## Exercise: comparing density of states near the Fermi level and substitution energy across calcium-doped crystals

Using r2SCAN as implemented in VASP 6.6.1, the density of states near the Fermi level and substitution energy were calculated for 9 calcium-doped crystals. The results are shown below.

```
crystal,crystal structure,defect,DOS within 0.4 eV of the Fermi level (states/eV per atom),substitution energy (eV)
Y4ScAs5,I4/m,"Ca-doped, cell of 40 atoms",0.131,0.632
Sr2TiFeO6,Fm-3m,"Ca-doped, cell of 40 atoms",0.160,0.323
Sr6TaO8,Fm-3m,"Ca-doped, cell of 30 atoms",0.280,-0.138
SrPt2Si,P6_222,"Ca-doped, cell of 36 atoms",0.360,-0.035
Mg3Sc2Ru,P4/mmm,"Ca-doped, cell of 54 atoms",0.422,0.310
BaAlSi,P-6m2,"Ca-doped, cell of 24 atoms",0.446,0.338
WSi2,I4/mmm,"Ca-doped, cell of 27 atoms",0.181,3.867
LaPd2Sb2,P4/nmm,"Ca-doped, cell of 30 atoms",0.396,1.063
BaSi2,P6/mmm,"Ca-doped, cell of 36 atoms",0.520,0.530
```

Comparing the density of states near the Fermi level and the substitution energy column, we find no clear trend between them. Looking down the density of states near the Fermi level column, the largest value belongs to Ca-doped BaSi2 (0.520 states/eV per atom) and the smallest to Ca-doped Y4ScAs5 (0.131 states/eV per atom). These are neutral defects. Their energies are for exchange of atoms with the pure elements.